The 13 sheets that contain iodine below are listed with their ionisation energy, minimum direct gap and energy above the bulk, computed by rev-vdW-DF2 in Quantum ESPRESSO.

| crystal | form | ionisation energy (eV) | minimum direct gap (eV) | energy above the bulk (J/m²) |
|---|---|---|---|---|
| PbIF | single layer | 6.69 | 2.7 | 0.2 |
| CdI2 | single layer | 6.45 | 2.6 | 0.2 |
| TlI | 2 layers | 5.29 | 2.3 | 0.3 |
| SbI3 | single layer | 6.32 | 2.3 | 0.2 |
| PbI2 | 4 layers | 6.32 | 2.3 | 0.2 |
| GeI2 | 4 layers | 6.00 | 2.1 | 0.2 |
| BiIO | single layer | 6.43 | 1.9 | 0.3 |
| InI | 2 layers | 4.97 | 1.8 | 0.3 |
| Sn2SbS2I3 | single layer | 5.67 | 1.2 | 0.3 |
| GeSnPI | single layer | 5.41 | 1.1 | 0.3 |
| Ge2IN | 2 layers | 5.26 | 1.0 | 0.3 |
| TlAuI4 | 2 layers | 5.98 | 0.4 | 0.2 |
| La2GeI2 | single layer | 5.01 | 0.4 | 0.2 |

PbIF has the highest ionisation energy in the table, 6.69 eV. The lowest is that of InI, 4.97 eV. Crystals with a higher ionisation energy tend to have a larger minimum direct gap. An exception is TlAuI4: its ionisation energy is higher than that of InI (5.98 eV against 4.97 eV), yet its minimum direct gap is smaller (0.4 eV against 1.8 eV). Crystals that contain germanium (4 in the table) average 5.42 eV in ionisation energy, against 6.01 eV for the others.